Below are 16 chlorine-doped crystals, each with its substitution energy and distance to the site's neighbours as calculated with MACE-MPA-0 in MACE.

```
crystal     crystal structure                                                               defect  substitution energy (eV)  mean distance to neighbours (Å)
YB2C2                  P4/mbm                                           Cl-doped, cell of 30 atoms                      4.82                             2.23
ZrHf2TiN4                Pmmm                                           Cl-doped, cell of 32 atoms                      4.47                             2.44
NbN                 NiAs type                                           Cl-doped, cell of 36 atoms                      2.99                             2.43
Ge                   P6_3/mmc                                           Cl-doped, cell of 72 atoms                      1.21                             2.77
AlCuSe2                 I-42d                                           Cl-doped, cell of 32 atoms                      0.44                             2.84
CuO                  wurtzite                                           Cl-doped, cell of 36 atoms                      0.37                             2.39
ZnS                  wurtzite                                           Cl-doped, cell of 36 atoms                     −0.01                             2.59
Mg4Se3S                 Pm-3m                                           Cl-doped, cell of 32 atoms                     −0.05                             2.86
ZnCd5Se3S3               P3m1                                           Cl-doped, cell of 36 atoms                     −0.08                             2.85
BeCd5Se3S3               P3m1                                           Cl-doped, cell of 48 atoms                     −0.20                             2.80
LiScS2                   R-3m                                           Cl-doped, cell of 28 atoms                     −0.35                             2.78
Cd2HgTeS2                P3m1                                           Cl-doped, cell of 24 atoms                     −0.43                             3.00
Ge2SnTe2Se               P3m1                                           Cl-doped, cell of 24 atoms                     −0.45                             2.84
MgCdTe2                  P3m1                                           Cl-doped, cell of 36 atoms                     −0.48                             3.02
PbS                    I4/mmm  Cl-doped, −0.5% biaxial strain in the (001) plane, cell of 32 atoms                     −0.58                             3.11
PbSe                rock salt                                           Cl-doped, cell of 32 atoms                     −0.69                             3.21
```

Where the distance to the site's neighbours is larger, the substitution energy is mostly lower. The tendency does not hold between Cl-doped Mg4Se3S and Cl-doped LiScS2: the distance to the site's neighbours is 2.86 Å for Cl-doped Mg4Se3S and 2.78 Å for Cl-doped LiScS2, but the substitution energy is −0.05 eV for Cl-doped Mg4Se3S and −0.35 eV for Cl-doped LiScS2, so Cl-doped Mg4Se3S has the higher substitution energy. The highest substitution energy belongs to Cl-doped YB2C2 (4.82 eV), the lowest to Cl-doped PbSe (−0.69 eV). The report treats the defects as neutral and takes the pure elements as the source and sink of exchanged atoms.